### Sheets that contain germanium: calculated energy above the bulk and band gap

We calculate the energy above the bulk and band gap of 10 sheets that contain germanium with PBE+D3(BJ), using GPAW 26.7.0, and collect the results in the table below.

```
crystal	form	energy above the bulk (J/m²)	band gap (eV)
Ge2CO2	single layer	0.4	1.67
SiGe5P6	single layer	0.5	1.66
Si3Ge3As2P4	single layer	0.4	1.59
GeS2	4 layers	0.3	1.13
GePbAs2	single layer	0.6	0.67
ZrGeTe4	single layer	0.5	0.62
Ga3TlGe4Te4	single layer	0.4	0.46
GeSnSe3S	single layer	0.4	0.31
GeSnSe4	2 layers	0.4	0.00
VRhGe2Te6	2 layers	0.5	0.00
```

This set of crystals shows no clear link between band gap and energy above the bulk.